**Results for crystals of space group P4/mmm: mean nearest-neighbour distance and Debye temperature**

In the table that follows, 8 crystals of space group P4/mmm are listed together with their mean nearest-neighbour distance and Debye temperature. These values were not measured but calculated, with MACE-MPA-0 in MACE.

```
crystal    mean nearest-neighbour distance (Å)  elastic Debye temperature (K)
KLaNb2O6                                  2.19                            477
La2InCu                                   3.24                            182
AgRu3                                     2.68                            374
ZrCrN2                                    2.18                            588
CsYHf2O6                                  2.22                            439
NbRh                                      2.81                            358
BaPdO2                                    2.27                            319
Na2TaNbO6                                 2.16                            608
```

The Debye temperature ranged from 182 K for La2InCu to 608 K for Na2TaNbO6. The mean nearest-neighbour distance and the Debye temperature largely ran against each other: a larger mean nearest-neighbour distance usually came with a lower Debye temperature. This did not hold for AgRu3 and BaPdO2. The mean nearest-neighbour distance of AgRu3 was larger (2.68 Å against 2.27 Å), while its Debye temperature was higher (374 K against 319 K).